This table holds calculated band gap and electron affinity for 12 films with (010) faces. The method was PBEsol, and the program was VASP.

\begin{tabular}{lrrrr}
\hline
crystal & crystal structure & film & band gap (eV) & electron affinity (eV) \\
\hline
Al3Ga2P5(010) & Cm & 5.8 Å & 0.4 & 5.195 \\
Al3SbAsP(010) & Cm & 6.1 Å & 0.2 & 5.160 \\
Al5As2P3(010) & Imm2 & 9.8 Å & 0.9 & 4.748 \\
GaIn3As2P2(010) & Cm & 10.4 Å & 0.9 & 4.182 \\
Cd3HgTe4(010) & Cm & 11.5 Å & 1.2 & 4.078 \\
ZnCdSe2(010) & Cm & 8.3 Å & 1.7 & 4.062 \\
Al2GaInSb2P2(010) & Cm & 10.4 Å & 0.7 & 3.976 \\
MgGeN2(010) & Pna2\_1 & 16.6 Å & 2.2 & 3.274 \\
Sc4AlInN6(010) & C2/m & 9.4 Å & 0.9 & 2.634 \\
ScAlCu2O4(010) & C2/m & 6.1 Å & 2.0 & 2.571 \\
Y2Hf2O7(010) & C2/m & 9.4 Å & 3.6 & 2.208 \\
K4NaCl5(010) & Immm & 6.2 Å & 4.9 & 1.301 \\
\hline
\end{tabular}

At the ends of the electron affinity range stand K4NaCl5(010), with 1.301 eV, and Al3Ga2P5(010), with 5.195 eV. Broadly, electron affinity falls as band gap rises. An exception is ZnCdSe2(010). Its band gap, 1.7 eV, is larger than that of Sc4AlInN6(010), 0.9 eV, but its electron affinity, 4.062 eV, is larger than the 2.634 eV of Sc4AlInN6(010). The 5 crystals that contain phosphorus have a mean electron affinity of 4.652 eV, the others one of 2.875 eV.